The entries of the following table give the band gaps of 10 crystals that contain indium, as computed with HSE06@PBE in GPAW. Structural relaxation had been carried out with PBE before the properties were calculated. Unlike the other columns, the mean atomic mass does not come from the calculations. It is fixed by the formula of each crystal.

```
crystal             mean atomic mass (u)  band gap (eV)
AlIn2As3 (Cm)                      80.23           0.68
K4LiInF8 (C2/m)                    30.72           6.25
YGa9In2N12 (P1)                    46.42           2.28
Al2GaIn3AsP5 (Cm)                  58.16           1.66
Al2GaIn5As2P6 (Cm)                 64.59           1.07
Al4Ga2InAs6P (Cm)                  60.19           1.65
Ga5In3N8 (P3m1)                    50.32           1.20
InBN2 (R3m)                        38.41           1.81
AlInCdO4 (R3m)                     45.46           2.37
YInN2 (I4_1/amd)                   57.94           1.93
```

- At 6.25 eV, the band gap of K4LiInF8 is largest among these crystals, and at 0.68 eV, that of AlIn2As3 is smallest.
- The band gap and the mean atomic mass broadly move in opposite directions. Where the band gap is larger, the mean atomic mass is usually lower.
- Comparing YGa9In2N12 with InBN2 shows a departure from the tendency: YGa9In2N12 has the larger band gap (2.28 eV versus 1.81 eV) but the higher mean atomic mass (46.42 u versus 38.41 u).
- Al2GaIn3AsP5 and Ga5In3N8 also go against the tendency. Although the band gap of Al2GaIn3AsP5 is larger (1.66 eV compared with 1.20 eV for Ga5In3N8), its mean atomic mass of 58.16 u is higher than the 50.32 u found for Ga5In3N8.
- For the 4 crystals that contain arsenic, the band gap averages 1.26 eV. The remaining entries average 2.64 eV.

Whether all of these crystals can be made is not something calculations of this kind can show, and some exist only on paper.